### Table of band gap, minimum optical phonon frequency and volume per atom for crystals that contain tellurium

This entry gives the calculated band gap, minimum optical phonon frequency and volume per atom for 11 crystals that contain tellurium, obtained with HSE06 in the unnamed code. Unlike the other columns, the mean atomic mass follows directly from the formula, not from the calculations.

```
crystal     structure  band gap (eV)  min. optical phonon at Γ (cm⁻¹)  mean atomic mass (u)  volume per atom (Å³)
Zn2AlAgTe4      I-42m            2.0                            44.80                 97.00                 29.90
AlAgTe2         I-42d            2.1                            33.90                 97.51                 30.82
HgTe           P3_221            1.4                            16.49                164.09                 33.31
Mg3CdTe4        P-43m            2.7                            47.13                 86.97                 34.14
CdTe         wurtzite            1.5                            30.31                120.00                 35.37
ZnTe           P6_3mc            2.2                            26.70                 96.49                 29.02
NaZn2AlTe4      I-42m            2.1                            43.44                 86.39                 31.51
Al2CuAsTe2      I-4m2            1.7                            57.24                 74.61                 25.96
Mg5ZnTe6        P-31m            0.5                            49.67                 79.38                 25.73
Mg3BeTe4        P-43m            3.3                            60.18                 74.04                 30.59
Mg3ZnTe4        P-43m            2.8                            57.58                 81.09                 32.55
```

Mg3BeTe4 shows the highest minimum optical phonon frequency in the table, at 60.18 cm⁻¹, while HgTe shows the lowest minimum optical phonon frequency, at 16.49 cm⁻¹. A higher minimum optical phonon frequency generally goes along with a lower mean atomic mass in this table, although the trend is not strict. One exception involves AlAgTe2 and ZnTe. The minimum optical phonon frequency of AlAgTe2 (33.90 cm⁻¹) exceeds that of ZnTe (26.70 cm⁻¹), while its mean atomic mass (97.51 u) is higher than that of ZnTe (96.49 u). The mean minimum optical phonon frequency is 53.64 cm⁻¹ for the 4 crystals that contain magnesium and 36.13 cm⁻¹ for all other entries.